The minimum direct gaps of 10 crystals of two elements are tabulated below. I obtained them from calculations with PBEsol0, carried out in PySCF 2.15.1. I did not relax the structures in this step. They had been relaxed with r2SCAN+D3(BJ) beforehand. The column with the mean atomic mass comes from the formula alone.

```
crystal  structure  minimum direct gap (eV)  mean atomic mass (u)
GeS2          Ibam                     3.74                 45.58
SiS2          Ibam                     4.83                 30.74
InSe      P6_3/mmc                     1.66                 96.90
BTe          P-3m1                     3.91                 69.20
BS           P-3m1                     4.92                 21.44
SnS2          Ibam                     3.67                 60.94
HfS2     CdI2 type                     3.47                 80.87
SnS2     CdI2 type                     3.38                 60.94
Bi2S3         R-3m                     1.90                102.83
BSe          P-3m1                     4.59                 44.89
```

Of all entries, BS shows the largest minimum direct gap (4.92 eV), while InSe shows the smallest minimum direct gap (1.66 eV). Crystals with a higher mean atomic mass tend to have a smaller minimum direct gap, though not in every case. I find that BTe and SnS2 (Ibam) break the tendency. BTe has the higher mean atomic mass (69.20 u to 60.94 u), while its minimum direct gap, 3.91 eV, is larger than that of SnS2 (Ibam), 3.67 eV. Along the series SiS2 4.83 eV, GeS2 3.74 eV, SnS2 (Ibam) 3.67 eV, only one element changes, moving down its group, and the minimum direct gap falls at every step.